Here you find 16 point defects in crystals that contain hafnium, each with its distance to the site's neighbours and change in volume per atom. These numbers come from SevenNet-l3i5 calculations run in SevenNet.

```
crystal	crystal structure	defect	mean distance to neighbours (Å)	change in volume (%)
HfGeO4	I4_1/a	F-doped, cell of 24 atoms	2.09	1.680
BaSrHfTaO6	F-43m	Sn-doped, cell of 40 atoms	2.08	0.683
HfTiSi4	Amm2	25% Ga	2.69	2.795
Hf3ZnN	Cmcm	C-doped, cell of 30 atoms	2.26	0.543
ZrHfSi2O8	Cm	25% V	1.97	3.543
ZrHf2Ti2N5	Imm2	20% C	2.19	1.480
Hf3Nb2C5	R-3m	B-doped, cell of 30 atoms	2.32	0.447
Hf2SnC	P6_3/mmc	25% Zr	2.33	0.966
HfNb3Mo2N6	P3m1	W-doped, cell of 48 atoms	2.14	0.010
Hf2Ti3N5	R-3m	16.7% Zr	2.30	2.360
Hf8CN4	R-3m	W-doped, cell of 52 atoms	2.23	-0.883
ZrHfN2	P4/nmm	O-doped, cell of 32 atoms	2.36	0.247
HfPtSi2	Pmc2_1	25% Au, −1.2% biaxial strain in the (010) plane	2.71	1.024
HfC	P6_3mc	B-doped, cell of 32 atoms	2.38	0.254
HfO2	Pbca	6.25% Zr	2.18	0.302
Zr3HfC4	P4/mmm	W-doped, cell of 32 atoms	2.26	-1.405
```

If you sort the crystals by distance to the site's neighbours, the change in volume per atom does not rise or fall in any clear pattern. The largest distance to the site's neighbours in the table belongs to HfPtSi2 with 25% Au, with 2.71 Å, and the smallest to ZrHfSi2O8 with 25% V, with 1.97 Å. The mean distance to the site's neighbours is 2.08 Å for the 4 crystals that contain oxygen and 2.35 Å for all others.